We worked through 14 films with (11-20) faces in SIESTA, computing the work function, density of states near the Fermi level and surface energy of each with PBE, and the results went into the table below.

| crystal | crystal structure | film | work function (eV) | DOS within 0.2 eV of the Fermi level (states/eV per atom) | surface energy (J/m²) |
|---|---|---|---|---|---|
| AlWN2(11-20) | P3m1 | 4.5 Å | 3.3 | 0.24 | 1.636 |
| NaCu4Sb2(11-20) | R-3m | 6.4 Å | 3.7 | 0.36 | 0.768 |
| Li5Al4(11-20) | P-3m1 | 6.7 Å | 3.7 | 0.41 | 0.916 |
| Na6SiTe(11-20) | P-6m2 | 8.0 Å | 2.3 | 0.48 | 0.339 |
| PdTeSe(11-20) | P3m1 | 7.9 Å | 4.7 | 0.51 | 0.635 |
| Al3Ni(11-20) | R-3m | 7.2 Å | 4.0 | 0.52 | 1.352 |
| InSb2P3(11-20) | P-6m2 | 4.7 Å | 4.6 | 0.54 | 0.294 |
| ZrNbN2(11-20) | P-6m2 | 9.2 Å | 3.2 | 0.57 | 2.459 |
| ZrMoN2(11-20) | P-6m2 | 9.0 Å | 3.3 | 0.66 | 1.558 |
| RuMo(11-20) | WC type | 5.5 Å | 3.9 | 1.19 | 2.807 |
| FeCo(11-20) | R-3m | 8.9 Å | 3.7 | 1.19 | 2.724 |
| NiCu(11-20) | R-3m | 5.0 Å | 4.2 | 1.26 | 2.352 |
| CoRh(11-20) | R-3m | 7.9 Å | 4.1 | 1.43 | 2.367 |
| RhRu(11-20) | R-3m | 5.3 Å | 4.4 | 1.68 | 2.782 |

- The highest surface energy in the table belonged to RuMo(11-20) (2.807 J/m²), and the lowest surface energy belonged to InSb2P3(11-20) (0.294 J/m²).
- There was a rough trend: a higher surface energy tended to come with a higher density of states near the Fermi level.
- An exception we marked was AlWN2(11-20). Its surface energy of 1.636 J/m² was higher than the 0.294 J/m² of InSb2P3(11-20), but its density of states near the Fermi level of 0.24 states/eV per atom came out lower than the 0.54 states/eV per atom of InSb2P3(11-20).